## Crystals of three elements: minimum direct gap and formation energy

Listed here are 8 crystals of three elements with their minimum direct gap and formation energy, as calculated with PBEsol in GPAW 26.7.0. Mean atomic masses are taken from the formula of each crystal. They are not calculated results.

```
crystal          structure  mean atomic mass (u)  minimum direct gap (eV)  formation energy (eV/atom)
AlInAs2              F-43m                 72.91                    0.600                       -0.30
In2HgS4             spinel                 79.78                    0.766                       -0.53
AgBiO2                R-3m                 87.21                    1.969                       -0.60
LiInCl2             P4/mmm                 48.16                    2.554                       -1.16
BeSiN2               I-42d                 16.28                    3.405                       -1.30
Ca4GeBr4             P-43m                 61.40                    0.370                       -1.42
Li6CdCl8             Fm-3m                 29.18                    4.146                       -1.73
SnSiO3    cubic perovskite                 38.96                    2.003                       -1.84
```

I find the highest formation energy for AlInAs2 and the lowest for SnSiO3, at -0.30 eV/atom and -1.84 eV/atom respectively. Where one crystal has a higher formation energy than another, its mean atomic mass is usually higher too. Compare AlInAs2 and AgBiO2. Although the formation energy of AlInAs2 (-0.30 eV/atom) is higher than that of AgBiO2 (-0.60 eV/atom), the mean atomic mass of AlInAs2 (72.91 u) is lower than that of AgBiO2 (87.21 u). Likewise, BeSiN2 runs against the tendency when set beside SnSiO3: its formation energy is higher (-1.30 eV/atom against -1.84 eV/atom), while its mean atomic mass is lower (16.28 u against 38.96 u). Among the crystals that contain indium, 3 in all, the formation energy averages -0.66 eV/atom. The remaining crystals average -1.38 eV/atom.